# Computed mean nearest-neighbour distance, elastic constant C11 and elastic constant C33 in crystals of three elements

This table gives calculated values of the mean nearest-neighbour distance, elastic constant C11 and elastic constant C33 for 14 crystals of three elements. The calculations used PET-OMat-S as implemented in UPET 0.3.1.

| crystal | mean nearest-neighbour distance (Å) | C11 (GPa) | C33 (GPa) |
|---|---|---|---|
| LiBiTe2 (I4_1/amd) | 3.106 | 83.71 | 53 |
| CdZnS2 (R3m) | 2.411 | 93.14 | 112 |
| LaRhSn3 (I4mm) | 2.764 | 110.60 | 116 |
| HfZn2Ga (P4/mmm) | 2.828 | 161.65 | 154 |
| Al2NiCu (R3m) | 2.492 | 163.24 | 250 |
| V2FeAu (P4/mmm) | 2.459 | 176.70 | 205 |
| AlBP2 (R3m) | 2.087 | 181.26 | 272 |
| Fe2GeSn (P-6m2) | 2.527 | 183.11 | 202 |
| Cu7Ag2Pt3 (P-4m2) | 2.639 | 187.15 | 203 |
| Al3GaNi4 (P4/mmm) | 2.499 | 196.73 | 197 |
| VCr5Co4 (P4/mmm) | 2.477 | 241.69 | 247 |
| Y2AlN3 (I4/mmm) | 2.127 | 301.90 | 253 |
| Sc4InN5 (I4/m) | 2.217 | 341.27 | 331 |
| CrMoB4 (P-6m2) | 1.897 | 583.91 | 625 |

Crystals with a higher elastic constant C11 tend to have a higher elastic constant C33 as well. One counterexample is Al3GaNi4, whose elastic constant C11 of 196.73 GPa is higher than that of Al2NiCu (163.24 GPa), although its elastic constant C33, 197 GPa, is lower than the 250 GPa of Al2NiCu. VCr5Co4 and AlBP2 also go against the trend. VCr5Co4 has the higher elastic constant C11 of the two, 241.69 GPa against 181.26 GPa, and still its elastic constant C33 is lower, with 247 GPa for VCr5Co4 and 272 GPa for AlBP2. The elastic constant C11 ranges from 83.71 GPa for LiBiTe2 to 583.91 GPa for CrMoB4.